Log entry: density, mean nearest-neighbour distance and Fermi velocity of crystals of space group P-4m2

The numbers in this table are calculated, not measured: density, mean nearest-neighbour distance and Fermi velocity for 16 crystals of space group P-4m2, from PBEsol runs in Quantum ESPRESSO. The mean atomic mass doesn't depend on the calculations at all. It follows from the formula.

```
crystal	mean atomic mass (u)	density (g/cm³)	mean nearest-neighbour distance (Å)	mean Fermi velocity (×10⁵ m/s)
GeSnPb2	151.4	7.25	2.795	6.906
Pb3C	158.4	9.81	2.535	6.577
Ga2SbN	68.8	6.23	2.225	6.533
InAsN2	54.4	6.26	2.096	6.350
Ge2SnC	69.0	5.95	2.218	5.610
GaSbP2	63.4	4.35	2.445	5.520
Si2GeC	35.2	3.93	2.060	5.193
GaBiN2	76.7	8.21	2.082	3.714
Cu2NF	40.0	5.82	1.928	3.608
NbSiC2	36.3	4.93	1.960	3.551
FeCoN2	35.7	6.48	1.803	3.381
Pt2IN	132.8	12.05	2.210	2.587
Ni2BrN	52.8	6.04	1.991	2.305
VFeN2	33.7	5.70	1.845	2.232
CrFeN2	34.0	5.94	1.830	1.962
Ni2NF	37.6	6.22	1.869	1.681
```

- Of all crystals in the table, GeSnPb2 has the highest Fermi velocity (6.906 ×10⁵ m/s) and Ni2NF the lowest Fermi velocity (1.681 ×10⁵ m/s).
- There is a general tendency for a larger mean nearest-neighbour distance to come with a higher Fermi velocity.
- Compare Pt2IN with Si2GeC: mean nearest-neighbour distance is 2.210 Å and 2.060 Å, Fermi velocity is 2.587 ×10⁵ m/s and 5.193 ×10⁵ m/s. So Pt2IN has the larger mean nearest-neighbour distance but the lower Fermi velocity.
- With mean nearest-neighbour distance values of 2.218 Å and 2.210 Å, Ge2SnC and Pt2IN are almost level, yet their Fermi velocities differ clearly (5.610 ×10⁵ m/s against 2.587 ×10⁵ m/s).
- On average, the Fermi velocity is 3.435 ×10⁵ m/s for the 10 crystals that contain nitrogen and 5.559 ×10⁵ m/s for the others.